## Table of change in volume per atom, density of states near the Fermi level, distance to the site's neighbours and substitution energy for point defects in crystals that contain aluminium

The table below lists the change in volume per atom, density of states near the Fermi level, distance to the site's neighbours and substitution energy of 8 point defects in crystals that contain aluminium, all calculated with PBEsol in Quantum ESPRESSO.

| crystal | crystal structure | defect | change in volume (%) | DOS within 0.4 eV of the Fermi level (states/eV per atom) | mean distance to neighbours (Å) | substitution energy (eV) |
|---|---|---|---|---|---|---|
| Ti2AlN | P6_3/mmc | B-doped, cell of 32 atoms | 1.5 | 0.43 | 2.1163 | 3.2 |
| Al3Ga4BAs4N4 | P3m1 | Sb-doped, cell of 32 atoms | 1.8 | 0.16 | 2.5120 | 1.7 |
| Al7CuRu8 | I4/mmm | Zn-doped, cell of 32 atoms | 0.0 | 0.85 | 2.5744 | 1.7 |
| AlPtMo6 | Pm-3 | In-doped, cell of 32 atoms | 1.0 | 0.66 | 2.8083 | 1.6 |
| Al10WMo | P312 | Sn-doped, cell of 36 atoms | 1.5 | 0.21 | 2.8494 | 1.1 |
| YAlPd | P-62m | Zn-doped, cell of 27 atoms | 0.1 | 0.66 | 2.8923 | 1.1 |
| Al3Pt2 | P-3m1 | In-doped, cell of 30 atoms | 1.3 | 0.19 | 2.8734 | 1.0 |
| CaAl2 | cubic Laves | Ge-doped, cell of 24 atoms | -0.6 | 0.48 | 2.8326 | -0.3 |

The density of states near the Fermi level and the change in volume per atom largely run against each other here: a higher density of states near the Fermi level usually comes with a smaller change in volume per atom. B-doped Ti2AlN and In-doped Al3Pt2 run against this pattern. B-doped Ti2AlN has the higher density of states near the Fermi level (0.43 states/eV per atom vs. 0.19 states/eV per atom), and still its change in volume per atom, 1.5 %, is larger than the 1.3 % found for In-doped Al3Pt2. Defect energies are for neutral defects, with atoms exchanged with the pure elements.